Using VASP with r2SCAN+D3(BJ), we computed the mean nearest-neighbour distance, formation energy and band gap of 16 crystals of three elements, and the table reports the results. The mean atomic mass needs no calculation, since it follows from the chemical formula alone.

```
crystal	mean nearest-neighbour distance (Å)	formation energy (eV/atom)	mean atomic mass (u)	band gap (eV)
Hf2Te2C (I4/mmm)	2.51	-0.663	124.8	0.000
PtTeS (R3m)	2.58	-0.041	118.2	0.000
ReMoS4 (Cc)	2.38	-0.734	68.4	0.000
Zr4Te5Se3 (Pm)	2.77	-1.249	103.3	0.000
Ga2CdPb2 (Cmmm)	2.88	0.198	133.3	0.000
ZnSCl (P2_1/m)	2.39	-0.847	44.3	0.000
Pt8Te3Se5 (Cm)	2.47	-0.343	146.1	0.000
Sb4Te3Se3 (P2/m)	2.87	-0.189	110.7	0.000
PtSnSe4 (P-3m1)	2.61	-0.434	104.9	0.170
BiSb3Se6 (Cm)	2.80	-0.316	104.8	0.282
Hf3TiSe8 (C2/m)	2.62	-1.489	101.3	0.302
Sn6Se11S (Cm)	2.69	-0.449	89.6	0.952
Sn3SeS5 (P3m1)	2.59	-0.568	66.2	1.162
Si3SnC4 (Pmm2)	1.91	-0.042	31.4	1.200
Bi2TeS2 (I4_1md)	2.68	-0.164	121.9	1.398
GaBN2 (P-6m2)	1.69	0.012	27.1	1.666
```

The formation energy does not follow the band gap in any evident way here. The formation energy ranges from -1.489 eV/atom for Hf3TiSe8 to 0.198 eV/atom for Ga2CdPb2.